## Calculated mean nearest-neighbour distance and band gap of crystals that contain oxygen

The table lists 11 crystals that contain oxygen together with their mean nearest-neighbour distance and band gap. All values were calculated with LDA in SIESTA.

```
crystal,structure,mean nearest-neighbour distance (Å),band gap (eV)
TaNbO4,Cmmm,1.9982,0.000
Sr2ZnPdO4,P4/mmm,2.0277,0.000
NbSO,Cmmm,2.1625,0.000
VO2,P4_2/mnm,1.8911,0.000
Cr2Cu6BrClO8,P4mm,1.9014,0.000
CaCoO2,P4/mmm,1.9954,0.000
Li2GaBiO4,P-3m1,1.8805,0.955
YIn3O6,R3,2.1337,1.967
Na2O,antifluorite,2.3493,2.135
BaTiSnPbO6,F-43m,2.1302,2.964
Hf3SnO8,P3m1,1.9167,4.013
```

Plotting the mean nearest-neighbour distance against the band gap would give a scattered picture. In this table the two show no clear connection. The largest mean nearest-neighbour distance in the table belongs to Na2O, at 2.3493 Å. The smallest belongs to Li2GaBiO4, at 1.8805 Å.